Below are calculated values of the mean nearest-neighbour distance and electron affinity for 7 sheets that contain germanium. The method is PBEsol, and the program is the unnamed code.

```
crystal       mean nearest-neighbour distance (Å)  electron affinity (eV)
Ge3BiSb5Te12                               2.9624                   4.117
GeTe                                       2.6969                   3.444
GeS                                        2.3767                   3.317
TiGeO3                                     1.9163                   3.942
Si3Ge2SnP6                                 2.3104                   4.161
GeO                                        1.9420                   3.037
Ge2BrN                                     2.1602                   4.269
```

The electron affinity is largest for Ge2BrN, with 4.269 eV. It is smallest for GeO, with 3.037 eV. For these crystals, the electron affinity and the mean nearest-neighbour distance appear unrelated.